The numbers below are calculated, not measured. They give mean nearest-neighbour distance and band gap for 6 crystals that contain zinc, from MS2 runs in VASP. I didn't calculate the mean atomic mass. It's taken from the formula of each crystal.

```
crystal              mean nearest-neighbour distance (Å)  mean atomic mass (u)  band gap (eV)
ZnNi (P4/mmm)                                     2.4790                    62          0.000
NbZn2 (cubic Laves)                               2.6275                    75          0.000
TiZn (CsCl type)                                  2.6917                    57          0.000
ZrZn2 (cubic Laves)                               2.7281                    74          0.000
ZnSn3 (P6_3/mmc)                                  3.1292                   105          0.000
LaZn (CsCl type)                                  3.2082                   102          0.000
```

There is a rough trend. A higher mean atomic mass mostly comes with a larger mean nearest-neighbour distance. Compare ZnNi with TiZn. ZnNi has a higher mean atomic mass (62 u against 57 u). Its mean nearest-neighbour distance, though, is smaller: 2.4790 Å against 2.6917 Å. The largest mean nearest-neighbour distance in the table belongs to LaZn (3.2082 Å). The smallest belongs to ZnNi (2.4790 Å).